## Formation energy, density and mean nearest-neighbour distance of crystals that contain tungsten

This table holds calculated formation energy, density and mean nearest-neighbour distance for 15 crystals that contain tungsten. The method was PBEsol, run in the unnamed plane-wave code. One column is different: the mean atomic mass is taken from the formula, not from the calculations.

\begin{tabular}{lrrrrr}
\hline
crystal & structure & formation energy (eV/atom) & density (g/cm³) & mean atomic mass (u) & mean nearest-neighbour distance (Å) \\
\hline
Nb7W & I4/mmm & -0.016 & 10.052 & 104.3 & 2.809 \\
WMo & Fd-3m & -0.006 & 14.966 & 139.9 & 2.722 \\
W4SiGe7 & Imm2 & -0.074 & 11.957 & 106.0 & 2.651 \\
Ti3WGe8 & Amm2 & -0.189 & 7.909 & 75.7 & 2.578 \\
Ti2Pd3WGe3 & Amm2 & -0.496 & 9.975 & 90.7 & 2.525 \\
WP2 & Cmc2\_1 & -0.492 & 9.399 & 81.9 & 2.265 \\
Ta2WC3 & Immm & -0.397 & 15.055 & 97.0 & 2.196 \\
Co2W2SeC & Pmn2\_1 & 0.274 & 13.491 & 96.1 & 2.070 \\
V2CrWN2 & P4mm & -0.805 & 9.953 & 61.0 & 2.002 \\
HfWN2 & P3m1 & -0.718 & 12.555 & 97.6 & 1.994 \\
TaWN2 & Cm & -0.519 & 13.364 & 98.2 & 1.964 \\
Ru3WO8 & Immm & -1.378 & 8.050 & 51.3 & 1.926 \\
Mg2CdWO6 & Imm2 & -2.022 & 4.922 & 44.1 & 1.923 \\
WO3 & P6/mmm & -2.178 & 6.428 & 58.0 & 1.901 \\
Hf4W2SiGeO16 & P-4m2 & -2.584 & 8.348 & 59.9 & 1.839 \\
\hline
\end{tabular}

Of all the crystals here, Nb7W has the largest mean nearest-neighbour distance: 2.809 Å. At the other end sits Hf4W2SiGeO16, with 1.839 Å. Compare the formation energy with the mean nearest-neighbour distance. In most cases the crystal whose formation energy is higher also has the larger mean nearest-neighbour distance. Compare Co2W2SeC and Ti3WGe8. Co2W2SeC has the higher formation energy, 0.274 eV/atom against -0.189 eV/atom. But its mean nearest-neighbour distance, 2.070 Å, is smaller than the 2.578 Å of Ti3WGe8.